### A table of density and minimum direct gap for crystals that contain aluminium

Calculated values of density and minimum direct gap for 7 crystals that contain aluminium are collected in the table. All calculations used MS2 and were run in VASP.

| crystal | density (g/cm³) | minimum direct gap (eV) |
|---|---|---|
| InAlSb2 (R3m) | 5.0 | 0.85 |
| AlGa2As3 (I-4m2) | 4.8 | 1.37 |
| AlGaSbAs (P3m1) | 4.8 | 0.69 |
| Sc8AlInN10 (P-1) | 4.7 | 1.36 |
| AlBAs2 (R3m) | 4.3 | 1.11 |
| Al2InP3 (Pmm2) | 3.3 | 1.86 |
| AlBP2 (R3m) | 2.6 | 2.16 |

Crystals with a larger minimum direct gap tend to have a lower density. Compared with AlBAs2, AlGa2As3 has a larger minimum direct gap (1.37 eV against 1.11 eV) but a higher density (4.8 g/cm³ against 4.3 g/cm³), contrary to the trend.